### Crystals that contain titanium: calculated density of states near the Fermi level and density

This memo covers 8 crystals that contain titanium. Their density of states near the Fermi level and density come from PBE calculations run in Quantum ESPRESSO 7.5 and are given in the table that follows. The mean atomic mass follows from the formula, so it does not depend on the method used.

\begin{tabular}{lrrr}
\hline
crystal & DOS within 0.2 eV of the Fermi level (states/eV per atom) & mean atomic mass (u) & density (g/cm³) \\
\hline
TiC (WC type) & 0.202 & 29.94 & 4.6 \\
Ti4C3N (Pm-3m) & 0.226 & 30.19 & 5.0 \\
Ca2TiRuO6 (I4/m) & 0.249 & 32.51 & 4.7 \\
ZrTi4N5 (R-3m) & 0.424 & 35.27 & 5.8 \\
Ti2NCl (P-6m2) & 0.506 & 36.30 & 4.8 \\
ZrTi2N3 (Immm) & 0.422 & 38.16 & 6.0 \\
TiAlNiRu (P4mm) & 0.378 & 58.65 & 7.2 \\
Ti6PdIr (P-6m2) & 1.475 & 73.23 & 7.5 \\
\hline
\end{tabular}

The table shows a positive tendency between mean atomic mass and density. A higher mean atomic mass mostly comes with a higher density. A counterexample: Ca2TiRuO6 (mean atomic mass 32.51 u, density 4.7 g/cm³) and Ti4C3N (mean atomic mass 30.19 u, density 5.0 g/cm³). The mean atomic mass of Ca2TiRuO6 is higher, yet its density is lower. Why is Ca2TiRuO6 less dense than Ti4C3N when its atoms are heavier? They are spread out more, at 11.57 Å³ per atom compared with 10.00 Å³, and with density being mean atomic mass over volume per atom, the volume difference wins. Of the crystals listed, Ti6PdIr has the highest density (7.5 g/cm³) and TiC has the lowest density (4.6 g/cm³).